None of the values below were measured. The minimum optical phonon frequency, density of states near the Fermi level, maximum zone-centre phonon frequency without LO shift and Fermi velocity of these 13 crystals of space group Fd-3m were calculated with PBEsol in VASP.

| crystal | min. optical phonon at Γ (cm⁻¹) | DOS within 0.2 eV of the Fermi level (states/eV per atom) | max. phonon at Γ, no LO shift (cm⁻¹) | mean Fermi velocity (×10⁵ m/s) |
|---|---|---|---|---|
| LiZn | 150 | 0.304 | 412 | 10.15 |
| AlCu | 128 | 0.411 | 328 | 8.33 |
| VW | 193 | 0.882 | 292 | 5.21 |
| MgZn | 106 | 0.337 | 277 | 11.59 |
| NbW | 172 | 0.620 | 255 | 7.64 |
| ZnAl | 101 | 0.351 | 239 | 13.38 |
| MgCd | 93 | 0.371 | 223 | 12.26 |
| ZnCu | 153 | 0.247 | 213 | 13.03 |
| TaW | 165 | 0.700 | 199 | 6.84 |
| CdCu | 106 | 0.260 | 170 | 13.60 |
| ZnAg | 116 | 0.244 | 166 | 14.26 |
| ZnAu | 100 | 0.245 | 144 | 14.22 |
| ZnCd | 77 | 0.357 | 121 | 15.25 |

By and large, the higher the Fermi velocity, the lower the density of states near the Fermi level. The tendency has exceptions, among them ZnCd and ZnCu. Although the Fermi velocity of ZnCd is higher, at 15.25 ×10⁵ m/s against 13.03 ×10⁵ m/s, its density of states near the Fermi level is higher: 0.357 states/eV per atom against 0.247 states/eV per atom. In the series VW 0.882 states/eV per atom, NbW 0.620 states/eV per atom, TaW 0.700 states/eV per atom, only one element changes, moving down its group, yet the density of states near the Fermi level neither rises nor falls all the way.